This table contains 7 crystals that contain magnesium with their mean nearest-neighbour distance, formation energy and band gap, calculated with SOGGA in VASP.

```
crystal             mean nearest-neighbour distance (Å)  formation energy (eV/atom)  band gap (eV)
MgBi2O6 (P4_2/mnm)                               2.0839                       −1.32          0.181
MgBi2O6 (Cmmm)                                   2.0762                       −1.27          0.000
MgBi2O6 (P-42_1m)                                2.0674                       −1.22          0.000
Mg3BeSe4 (P-43m)                                 2.3736                       −0.99          2.583
CaMgGaAgSe4 (I-4)                                2.5075                       −0.86          1.363
MgZn3SeS3 (R3m)                                  2.3523                       −0.85          1.996
MgBe3Se4 (P-43m)                                 2.2859                       −0.77          2.495
```

Among the crystals listed, mean nearest-neighbour distance is largest for CaMgGaAgSe4 and smallest for MgBi2O6 (P-42_1m), with 2.5075 Å and 2.0674 Å respectively. In most cases, the larger the band gap, the larger the mean nearest-neighbour distance. The tendency does not hold for MgBe3Se4 compared with CaMgGaAgSe4. Although MgBe3Se4 has the larger band gap (2.495 eV, against 1.363 eV for CaMgGaAgSe4), its mean nearest-neighbour distance of 2.2859 Å is smaller than the 2.5075 Å of CaMgGaAgSe4.